**The elastic constant C12 and minimum direct gap of crystals of three elements, as calculated**

All values in the table come from PBEsol calculations in Quantum ESPRESSO 7.5, and they cover the elastic constant C12 and minimum direct gap of 8 crystals of three elements.

| crystal | C12 (GPa) | minimum direct gap (eV) |
|---|---|---|
| YVSe4 (I4_1/amd) | 17 | 0.38 |
| LiAgS (half-Heusler) | 48 | 0.44 |
| Al2GaSb3 (I-4m2) | 21 | 0.70 |
| Ga2BP3 (P3m1) | 54 | 0.87 |
| Al4Sb3As (I-42m) | 43 | 0.99 |
| SrMg2N2 (P-3m1) | 53 | 1.84 |
| ZnAl2S4 (spinel) | 74 | 2.39 |
| LiYO2 (I4_1/amd) | 124 | 4.36 |

Looking at elastic constant C12, LiYO2 comes out highest at 124 GPa and YVSe4 lowest at 17 GPa. Crystals with a larger minimum direct gap mostly have a higher elastic constant C12 as well, though not in every case. Against this, Al2GaSb3 has a larger minimum direct gap than LiAgS (0.70 eV against 0.44 eV), while its elastic constant C12 is lower: 21 GPa against 48 GPa.